### Crystals that contain nitrogen, calculated band gaps

Calculations with PBE0 in PySCF 2.15.1 gave the band gaps shown here. The set covers 10 crystals that contain nitrogen. Relaxation of the structures preceded these runs and used r2SCAN. The mean atomic mass is not a calculated result. It follows from the formula.

```
crystal           band gap (eV)  mean atomic mass (u)
Ga4PN3 (P-43m)              1.4                 43.99
Ga3AlN4 (P3m1)              4.3                 36.52
Al3P2N (P3m1)               1.6                 26.15
ScInN2 (P4/mmm)             2.0                 46.95
ScIn3N4 (Pm-3m)             1.6                 55.68
Al2GaP2N (P3m1)             1.6                 33.27
ScAl2InN4 (P2/m)            3.8                 33.72
GaInN2 (Pmc2_1)             2.1                 53.14
Ga3AsN4 (P3m1)              1.2                 42.51
Ga3InN4 (P3m1)              2.5                 47.50
```

No clear trend links the mean atomic mass to the band gap here. Group 1: the 4 crystals that contain aluminium, mean band gap 2.8 eV. Group 2: all others, mean band gap 1.8 eV. The band gap spans from 1.2 eV for Ga3AsN4 to 4.3 eV for Ga3AlN4.